Below are calculated values of the minimum direct gap and lattice parameter a for 8 crystals with the zinc-blende structure. The method is TPSS, and the program is VASP.

```json
[
  {"crystal": "BAs", "minimum direct gap (eV)": 3.3, "a (Å)": 4.8091},
  {"crystal": "BP", "minimum direct gap (eV)": 3.5, "a (Å)": 4.5448},
  {"crystal": "SiGe", "minimum direct gap (eV)": 1.6, "a (Å)": 5.5912},
  {"crystal": "BeO", "minimum direct gap (eV)": 7.4, "a (Å)": 3.8187},
  {"crystal": "CdTe", "minimum direct gap (eV)": 0.8, "a (Å)": 6.6117},
  {"crystal": "ZnSe", "minimum direct gap (eV)": 1.5, "a (Å)": 5.6845},
  {"crystal": "CdS", "minimum direct gap (eV)": 1.2, "a (Å)": 5.9352},
  {"crystal": "GaN", "minimum direct gap (eV)": 1.6, "a (Å)": 4.5314}
]
```

The minimum direct gap is largest for BeO, with 7.4 eV. It is smallest for CdTe, with 0.8 eV. Most crystals with a larger minimum direct gap have a smaller lattice parameter a. The rule is not strict. BAs and GaN go against this tendency. The minimum direct gap of BAs is larger, 3.3 eV against 1.6 eV. Yet its lattice parameter a is larger, 4.8091 Å against 4.5314 Å.